## Films that contain scandium and their minimum direct gap and ionisation energy

Here we collect the minimum direct gap and ionisation energy of 12 films that contain scandium. The values come from calculations with r2SCAN, run in the unnamed plane-wave code.

| crystal | crystal structure | film | minimum direct gap (eV) | ionisation energy (eV) |
|---|---|---|---|---|
| ScGaN2(10-10) | R-3m | 4.5 Å | 0.26 | 3.02 |
| Y2ScGaN4(010) | Cm | 6.5 Å | 1.49 | 3.27 |
| YSc3InN5(110) | I4mm | 6.9 Å | 1.23 | 3.60 |
| YScInN3(11-20) | P3m1 | 5.0 Å | 0.68 | 3.60 |
| YSc2N3(001) | Immm | 9.8 Å | 0.67 | 3.75 |
| YSc2In2N5(010) | Imm2 | 9.2 Å | 1.39 | 4.03 |
| ScInN2(11-20) | R-3m | 11.5 Å | 0.64 | 4.21 |
| Sc3GaIn2N6(010) | C2/m | 9.6 Å | 0.95 | 4.22 |
| ScTlS2(11-20) | P6_3/mmc | 3.7 Å | 2.95 | 6.03 |
| ScAlMgO4(11-20) | R3m | 6.5 Å | 4.37 | 6.05 |
| ScAl2InO6(001) | P2_1/c | 5.1 Å | 2.89 | 6.59 |
| ScTaO4(010) | P2/c | 5.7 Å | 4.59 | 7.55 |

There is a trend between the ionisation energy and the minimum direct gap. Crystals with a higher ionisation energy mostly show a larger minimum direct gap. ScInN2(11-20) and Y2ScGaN4(010) go against this trend. ScInN2(11-20) has the higher ionisation energy of the two, 4.21 eV against 3.27 eV. Yet its minimum direct gap is smaller: 0.64 eV against 1.49 eV. Crystals that contain oxygen number 3. On average their minimum direct gap is 3.95 eV, against 1.14 eV for the others. ScTaO4(010) has the largest minimum direct gap in the table, 4.59 eV. ScGaN2(10-10) has the smallest, 0.26 eV.